Calculated with MACE-MPA-0 in MACE, the shear modulus, Poisson's ratio and formation energy of 16 crystals that contain titanium are set out below.

| crystal | shear modulus (GPa) | Poisson's ratio | formation energy (eV/atom) |
|---|---|---|---|
| Hf2Ti2NbN5 (Cm) | 116 | 0.31 | -1.629 |
| TiCd2SnO6 (R3) | 39 | 0.37 | -1.979 |
| Ti2Pt2SiGe (Pmn2_1) | 81 | 0.32 | -0.916 |
| Ca2Ti2SO5 (Fmm2) | 46 | 0.28 | -2.995 |
| HfTi2SnO8 (P2) | 49 | 0.37 | -2.952 |
| Ti2TaNbO8 (Pnc2) | 74 | 0.34 | -2.961 |
| TiCoCu2 (P4mm) | 39 | 0.39 | -0.130 |
| Ti2CuPt (P4mm) | 62 | 0.32 | -0.502 |
| TiNbCN (P4mm) | 153 | 0.27 | -1.071 |
| ZrTiMoN3 (Pm) | 101 | 0.32 | -1.244 |
| Ti3NbN4 (Pmmm) | 142 | 0.27 | -1.576 |
| TiCo8Mo3 (P-4m2) | 76 | 0.31 | -0.034 |
| TiNbGe4 (F222) | 103 | 0.23 | -0.413 |
| TiFe2Co2Ni7 (P-4m2) | 101 | 0.28 | -0.166 |
| TiNb2 (CdI2 type) | 24 | 0.42 | 0.004 |
| LaTiSeO2 (P4/mmm) | 39 | 0.37 | -2.406 |

There is no evident connection here between formation energy and shear modulus. Of the crystals listed, TiNb2 has the highest formation energy (0.004 eV/atom) and Ca2Ti2SO5 the lowest formation energy (-2.995 eV/atom).